Calculated with GLLB-SC in GPAW: minimum direct gap and effective hole mass for 16 crystals that contain selenium. Before these runs, each structure was relaxed with r2SCAN. Mean atomic mass is not a calculated result. It follows from the formula.

| crystal | mean atomic mass (u) | minimum direct gap (eV) | hole mass (mₑ) |
|---|---|---|---|
| ScTlSe2 (R-3m) | 101.8 | 2.239 | 0.28 |
| BeCd2Se3 (P3m1) | 78.5 | 1.897 | 0.37 |
| GaInSeS (Pmn2_1) | 73.9 | 2.628 | 0.80 |
| CdPbSe2 (P6_3mc) | 119.4 | 2.312 | 1.31 |
| Tl3BiSe3 (R3m) | 151.3 | 1.982 | 0.49 |
| HgPb3Se2S2 (Cm) | 130.5 | 1.673 | 0.50 |
| ZrSnSe4 (I-4) | 87.6 | 2.173 | 0.93 |
| Mg4TeSe3 (P-43m) | 57.7 | 4.269 | 0.58 |
| Ca2MgSe3 (P-3m1) | 56.9 | 4.814 | 0.52 |
| Hf2Pt2SeS7 (Cm) | 87.5 | 1.434 | 0.73 |
| ZnGa2Se4 (I-4) | 74.4 | 2.602 | 0.35 |
| Be4TeSe3 (P-43m) | 50.1 | 3.411 | 0.36 |
| PbSe (rock salt) | 143.1 | 1.006 | 0.15 |
| MgPbTeSe (R3m) | 109.5 | 1.831 | 0.32 |
| MgCdHgSe3 (P3m1) | 95.7 | 1.001 | 0.27 |
| Ge2TeSe (Cm) | 88.0 | 1.076 | 0.26 |

On the whole, minimum direct gap runs against mean atomic mass: the higher the mean atomic mass, the smaller the minimum direct gap, with exceptions. One exception: the mean atomic mass of CdPbSe2 is higher than that of Hf2Pt2SeS7, 119.4 u against 87.5 u, yet its minimum direct gap, 2.312 eV, is larger than 1.434 eV. Tl3BiSe3 and MgCdHgSe3 give another counterexample. The mean atomic mass of Tl3BiSe3, 151.3 u, is higher than the 95.7 u of MgCdHgSe3, while the minimum direct gap of Tl3BiSe3, 1.982 eV, is larger than the 1.001 eV of MgCdHgSe3. The largest minimum direct gap belongs to Ca2MgSe3 (4.814 eV), the smallest minimum direct gap to MgCdHgSe3 (1.001 eV).

Some of these crystals exist only on paper, and calculations of this kind do not show which ones can be made.